## Calculated maximum atomic spin moment and gap between filled and empty levels for lead-doped crystals

This table covers 10 lead-doped crystals. For each, the maximum atomic spin moment and gap between filled and empty levels were computed with HSE06. The unnamed code was used. Before these calculations, the structures had been relaxed with r2SCAN.

```
crystal      crystal structure                      defect  max. spin moment of an atom (μB)  gap between filled and empty levels (eV)
Na2H6SeSO10                 P1  Pb-doped, cell of 40 atoms                             0.232                                     2.596
AlGaB4N6                    Cm  Pb-doped, cell of 72 atoms                             0.215                                     1.210
La2O3                    P-3m1  Pb-doped, cell of 45 atoms                             0.168                                     1.205
Sc2AlInO6                   R3  Pb-doped, cell of 40 atoms                             0.153                                     1.106
Al2O3                      R3m  Pb-doped, cell of 35 atoms                             0.185                                     0.940
Ga2S3                       Cc  Pb-doped, cell of 30 atoms                             0.252                                     0.705
Zn2AlCuS4                I-42m  Pb-doped, cell of 40 atoms                             0.146                                     0.593
InCd2AgS4                I-42m  Pb-doped, cell of 40 atoms                             0.162                                     0.414
Ga2InP3                  I-4m2  Pb-doped, cell of 30 atoms                             0.101                                     0.350
Al4Ga3P7                   R3m  Pb-doped, cell of 42 atoms                             0.106                                     0.109
```

When the crystals are compared, a larger gap between filled and empty levels is usually matched by a larger maximum atomic spin moment. Pb-doped La2O3 is an exception. Its gap between filled and empty levels is larger than that of Pb-doped Ga2S3 (1.205 eV against 0.705 eV). Yet its maximum atomic spin moment, 0.168 μB, is smaller than that of Pb-doped Ga2S3, 0.252 μB.